# Mean nearest-neighbour distance and density of crystals of space group Fmmm that contain tungsten

Below are 11 crystals of space group Fmmm that contain tungsten with their mean nearest-neighbour distance and density. The values come from calculations with r2SCAN, run in the unnamed code. Mean atomic mass is fixed by the formula. It is not an output of the calculations.

| crystal | mean nearest-neighbour distance (Å) | density (g/cm³) | mean atomic mass (u) |
|---|---|---|---|
| Ta2Al9W | 2.69 | 7.099 | 65.71 |
| NbW2Si6 | 2.62 | 8.421 | 69.90 |
| TaW2Si6 | 2.62 | 9.620 | 79.68 |
| MnCoNiW | 2.44 | 12.740 | 89.10 |
| Nb3W2 | 2.76 | 12.597 | 129.28 |
| Ti2W3 | 2.73 | 13.447 | 129.45 |
| W2Mo3 | 2.73 | 13.815 | 131.11 |
| Nb2W3 | 2.75 | 14.759 | 147.47 |
| W5Mo2 | 2.74 | 16.646 | 158.73 |
| Ta2W3 | 2.75 | 18.282 | 182.68 |
| TaW6 | 2.74 | 18.870 | 183.43 |

The largest value of the mean nearest-neighbour distance is 2.76 Å, for Nb3W2. The smallest is 2.44 Å, for MnCoNiW. Crystals with a higher mean atomic mass mostly have a larger mean nearest-neighbour distance. Compare W5Mo2 and Nb3W2. W5Mo2 has a higher mean atomic mass, 158.73 u against 129.28 u. Yet its mean nearest-neighbour distance is smaller, 2.74 Å against 2.76 Å.